For 10 crystals of three elements, the table gives the Debye temperature, effective hole mass and longitudinal speed of sound that LAK calculations in VASP yield.

\begin{tabular}{lrrr}
\hline
crystal & elastic Debye temperature (K) & hole mass (mₑ) & longitudinal speed of sound (km/s) \\
\hline
Al3Sb2As (P3m1) & 334.0 & 0.219 & 5.23 \\
KPbCl3 (cubic perovskite) & 157.7 & 0.247 & 3.29 \\
Al4As3P (P-43m) & 453.8 & 0.306 & 6.62 \\
Al3As2P (I-4m2) & 463.6 & 0.316 & 6.72 \\
GaAlP2 (P-4m2) & 519.7 & 0.322 & 7.31 \\
Al4AsP3 (P-43m) & 534.8 & 0.357 & 7.69 \\
HfPtSi (half-Heusler) & 312.7 & 0.380 & 4.76 \\
Li4I3Br (Pm-3m) & 204.4 & 0.819 & 3.20 \\
YGaN2 (P-4m2) & 370.8 & 1.504 & 6.00 \\
YNbO4 (Cmmm) & 558.7 & 2.287 & 7.57 \\
\hline
\end{tabular}

Of all entries, Al4AsP3 has the highest longitudinal speed of sound, at 7.69 km/s, and Li4I3Br the lowest longitudinal speed of sound, at 3.20 km/s. As a rule, the longitudinal speed of sound is higher where the Debye temperature is higher. The tendency does not hold for Li4I3Br and KPbCl3. Although Li4I3Br has a higher Debye temperature (204.4 K against 157.7 K), its longitudinal speed of sound is lower than that of KPbCl3 (3.20 km/s against 3.29 km/s). The 4 crystals that contain phosphorus have a mean longitudinal speed of sound of 7.08 km/s, the others a mean of 5.01 km/s.